Density of states near the Fermi level and net spin moment per atom of films that contain nickel

The following table collects the density of states near the Fermi level and net spin moment per atom for 11 films that contain nickel. Every entry comes from a calculation with r2SCAN in VASP 6.6.1. Before these calculations, the crystal structures had been relaxed with PBEsol.

```
crystal        crystal structure                    film  DOS within 0.2 eV of the Fermi level (states/eV per atom)  net moment per atom (μB)
Co3Ni2Ru(110)               Pmmm                   8.1 Å                                                      0.999                       1.4
NiPt(11-20)              WC type                   5.4 Å                                                      0.892                       0.6
FeNi4Pd2(100)               C2/m                   8.5 Å                                                      0.957                       1.0
NiCu3(11-20)                R-3m                   7.5 Å                                                      0.478                       0.1
NiPd(11-20)              WC type                   6.6 Å                                                      0.773                       0.6
FeNi3Pt(100)                   –  7 Å, Pt at the surface                                                      1.031                       1.1
AlNi3(311)            Cu3Au type                   5.3 Å                                                      0.793                       0.3
Fe3Ni2(0001)                R-3m                   4.0 Å                                                      0.918                       2.0
MnFeNiPd(110)               P4mm                   5.7 Å                                                      0.578                       2.1
Fe2CoNi(001)                Cmcm                   4.0 Å                                                      0.465                       2.1
FeNi2Ru(001)                   –  8 Å, Ru at the surface                                                      0.865                       1.4
```

Comparing density of states near the Fermi level with net spin moment per atom, we find no clear relation between the two in this table. The 6 crystals that contain iron have a mean net spin moment per atom of 1.6 μB. For the others, the mean is 0.6 μB.